Calculated volume per atom and density of crystals that contain carbon

Take 7 crystals that contain carbon. Their volume per atom and density, as listed below, were obtained from PBE calculations in VASP. The mean atomic mass is given by the composition. The calculations do not produce it.

\begin{tabular}{lrrrr}
\hline
crystal & structure & volume per atom (Å³) & density (g/cm³) & mean atomic mass (u) \\
\hline
Hf2SiC & Pmmn & 15.8 & 10.45 & 99 \\
Ni3C & R-3c & 9.9 & 7.88 & 47 \\
Si4SnC5 & Cm & 11.5 & 4.20 & 29 \\
ZrSi6Ge3C4 & R3m & 14.8 & 4.20 & 38 \\
Si3Ge2C3 & Cmm2 & 13.6 & 4.06 & 33 \\
YB5C & P4mm & 9.5 & 3.86 & 22 \\
ScC & rock salt & 12.9 & 3.67 & 28 \\
\hline
\end{tabular}

In the table, Hf2SiC has the highest density. That value is 10.45 g/cm³. At the other end sits ScC, with 3.67 g/cm³. Now compare the mean atomic mass with the density. Crystals whose mean atomic mass is higher mostly have a higher density too. This is a tendency, not a strict rule.

Compare Si3Ge2C3 with Si4SnC5. The mean atomic mass is 33 u for Si3Ge2C3 and 29 u for Si4SnC5. The density is 4.06 g/cm³ for Si3Ge2C3 and 4.20 g/cm³ for Si4SnC5. So here the trend breaks, since the density of Si3Ge2C3 is lower. Density is mean atomic mass over volume per atom. Si3Ge2C3 has the heavier atoms. But its volume per atom is 13.6 Å³, against 11.5 Å³ for Si4SnC5. That difference is big enough to make Si3Ge2C3 less dense than Si4SnC5.